# Results for crystals that contain sulfur: density and volume per atom

Here you find 15 crystals that contain sulfur. For each of them, the density and volume per atom were calculated with r2SCAN+D3(BJ) in VASP, and the table shows the results.

```
crystal           density (g/cm³)  volume per atom (Å³)
NbVWS8 (Cm)                  3.26                27.051
SrBiAsS6 (P312)              4.10                25.366
Sn3Se4S2 (Cm)                5.39                25.211
Ga2SeS (Imm2)                4.51                23.044
ZnIn2S4 (P6_3mc)             4.43                22.672
Pt4TeSe4S3 (Cm)              8.79                20.769
PtSeS (R-3m)                 8.37                20.238
Re4TeSe4S3 (Cm)              8.91                19.943
W2Se3S (Pmn2_1)              8.85                19.904
PtS2 (P6_3mc)                7.49                19.146
MgCdS2 (R-3m)                4.47                18.651
Mo2SeS3 (Imm2)               5.49                18.520
W2MoS6 (Cm)                  6.76                17.910
VW3S8 (Pmm2)                 6.72                17.694
CuH4C5SN3 (P2_1)             2.15                11.147
```

In this table, the volume per atom and the density show no clear relation. The density follows from two numbers: the mean atomic mass in u and the volume per atom in Å³. Their ratio, times 1.6605, is the density in g/cm³. With 27.051 Å³, the volume per atom of NbVWS8 is the largest in this table. The volume per atom of CuH4C5SN3, 11.147 Å³, is the smallest.